# Mean nearest-neighbour distance, density and lattice parameter b of crystals of space group Pm

The table lists mean nearest-neighbour distance, density and lattice parameter b for 8 crystals of space group Pm. All values were calculated with r2SCAN+D4 in VASP.

```
crystal        mean nearest-neighbour distance (Å)  density (g/cm³)  b (Å)
Bi3SbTe6                                    3.0607            7.227   4.37
BiSb3Te6                                    3.0195            6.609   4.31
Sb4Te2Se3S                                  2.8674            5.874   4.09
Sb2TeSeS                                    2.8180            5.698   4.07
GaInTeSe                                    2.5742            5.388   4.04
AlGaIn2Te2Se2                               2.5733            5.056   4.03
AlInTeSe                                    2.5610            4.747   4.02
MgZn2GaInO6                                 1.9606            5.573   3.30
```

At 4.37 Å, the lattice parameter b of Bi3SbTe6 is the largest in the table. The smallest is that of MgZn2GaInO6, at 3.30 Å. No crystal is out of place: the order by lattice parameter b is the same as the order by mean nearest-neighbour distance. Averaged over the 3 crystals that contain gallium, the lattice parameter b is 3.79 Å. Over the remaining crystals it is 4.17 Å.